# The volume per atom and elastic constant C11 of crystals that contain selenium

Using MACE and MACE-MPA-0+D3(BJ), we calculated the volume per atom and elastic constant C11 for 11 crystals that contain selenium, and the table shows the results. Mean atomic masses need no calculations of this kind, since the formula fixes them.

| crystal | structure | volume per atom (Å³) | mean atomic mass (u) | C11 (GPa) |
|---|---|---|---|---|
| Al8Te3Se3S2 | P3m1 | 26.0 | 56 | 64.66 |
| ZrSn3Se8 | P-3m1 | 25.5 | 90 | 95.90 |
| Hf2Se3S | P-3m1 | 23.3 | 104 | 124.24 |
| MgCd4Te2Se3 | R3m | 30.8 | 97 | 63.56 |
| In2SeS | P6_3mc | 28.8 | 85 | 76.57 |
| GaSe | P6_3mc | 24.7 | 74 | 91.04 |
| Zr5SeS9 | P3m1 | 22.4 | 55 | 149.31 |
| BeCdSeS | P3m1 | 21.0 | 58 | 95.18 |
| ZrHf2Se5S | P3m1 | 23.8 | 97 | 116.94 |
| Al4In4Te2Se3S3 | P3m1 | 27.6 | 72 | 64.22 |
| BaSrSeO | P4/mmm | 26.7 | 80 | 95.16 |

- Of all the crystals here, Zr5SeS9 has the highest elastic constant C11 (149.31 GPa) and MgCd4Te2Se3 the lowest (63.56 GPa).
- Look down the table and a trend appears: crystals whose elastic constant C11 is higher usually have a volume per atom that is smaller.
- The trend does not hold for Hf2Se3S and BeCdSeS. With 124.24 GPa against 95.18 GPa, Hf2Se3S is the one whose elastic constant C11 is higher, but its volume per atom is larger (23.3 Å³ against 21.0 Å³).
- Take BeCdSeS and BaSrSeO. Their elastic constants C11 are almost equal, at 95.18 GPa and 95.16 GPa, while their volumes per atom, at 21.0 Å³ and 26.7 Å³, are clearly different.
- On average, the elastic constant C11 is 64.15 GPa for the 3 crystals that contain tellurium and 105.54 GPa for the others.

Whether all of these crystals can be made remains an open question that calculations of this kind do not answer, and some exist only on paper.